# Crystals with the wurtzite structure compared by minimum direct gap, density and lattice parameter a

The table below lists the minimum direct gap, density and lattice parameter a of 10 crystals with the wurtzite structure, as calculated with PBEsol+D3(BJ) in GPAW. Unlike the other columns, the mean atomic mass is obtained from the formula alone and not from the calculations.

| crystal | minimum direct gap (eV) | mean atomic mass (u) | density (g/cm³) | a (Å) |
|---|---|---|---|---|
| SiC | 3.87 | 20.05 | 3.251 | 3.066 |
| BP | 2.69 | 20.89 | 3.061 | 3.160 |
| GaN | 1.84 | 41.87 | 5.963 | 3.211 |
| AlAs | 1.79 | 50.95 | 3.786 | 3.975 |
| ZnSe | 1.42 | 72.18 | 5.529 | 3.934 |
| GaP | 1.34 | 50.35 | 4.156 | 3.834 |
| AlSb | 1.06 | 74.37 | 4.378 | 4.292 |
| ZnO | 0.72 | 40.69 | 5.830 | 3.213 |
| GaAs | 0.60 | 72.32 | 5.369 | 3.973 |
| GaSb | 0.17 | 95.74 | 5.768 | 4.259 |

At the upper end of the lattice parameter a values stands AlSb, with 4.292 Å. At the lower end stands SiC, with 3.066 Å. A tendency can be seen for the lattice parameter a to be larger in those crystals whose mean atomic mass is higher. GaN and ZnO illustrate that the relation is not strict: GaN has the higher mean atomic mass of the two (41.87 u against 40.69 u), yet the smaller lattice parameter a (3.211 Å against 3.213 Å). In the series GaN 3.211 Å, GaP 3.834 Å, GaAs 3.973 Å, GaSb 4.259 Å, in which one element is replaced by the next member of its group, the lattice parameter a increases at every step.